# Change in volume per atom, maximum gap near the Fermi level and distance to the site's neighbours calculated for point defects in crystals that contain tungsten

We calculated the change in volume per atom, maximum gap near the Fermi level and distance to the site's neighbours of 10 point defects in crystals that contain tungsten with PBE+D3(BJ) in GPAW. The results are collected in the table.

```
crystal,crystal structure,defect,change in volume (%),max. gap near the Fermi level (eV),mean distance to neighbours (Å)
W4Te3Se5,P3m1,"Bi-doped, cell of 36 atoms",1.093,0.480,2.8545
WSe2,P6_3/mmc,"25% Br, +1% biaxial strain in the (0001) plane",3.046,0.310,2.7120
WMo3Se5S3,P3m1,20% As,-1.494,0.432,2.5720
W2TeSe3,P3m1,"Ta-doped, cell of 24 atoms",0.485,0.594,2.5718
WMoSe4,P-3m1,"Nb-doped, cell of 36 atoms",0.261,0.484,2.5624
W3MoSe8,P-6m2,"As-doped, cell of 36 atoms",-0.639,0.478,2.5307
WMoSeS3,P3m1,3.7% P,-0.510,0.544,2.4360
W2Mo2Se7S,Pm,"P-doped, cell of 24 atoms",-1.510,0.432,2.4025
WMo3S8,P-6m2,"Re-doped, cell of 48 atoms",-0.415,0.405,2.3920
WS2,R3m,25% V,-2.374,0.684,2.3573
```

In this set, WS2 with 25% V has the smallest distance to the site's neighbours, 2.3573 Å, and Bi-doped W4Te3Se5 the largest, 2.8545 Å. The distance to the site's neighbours and the change in volume per atom tend to rise together: a larger distance to the site's neighbours usually comes with a larger change in volume per atom.

The tendency fails for WMo3Se5S3 with 20% As and Re-doped WMo3S8. Although WMo3Se5S3 with 20% As has the larger distance to the site's neighbours, 2.5720 Å against 2.3920 Å, its change in volume per atom of -1.494 % is smaller than the -0.415 % of Re-doped WMo3S8. The 5 crystals that contain sulfur have a mean distance to the site's neighbours of 2.4320 Å. For the others, the mean is 2.6463 Å.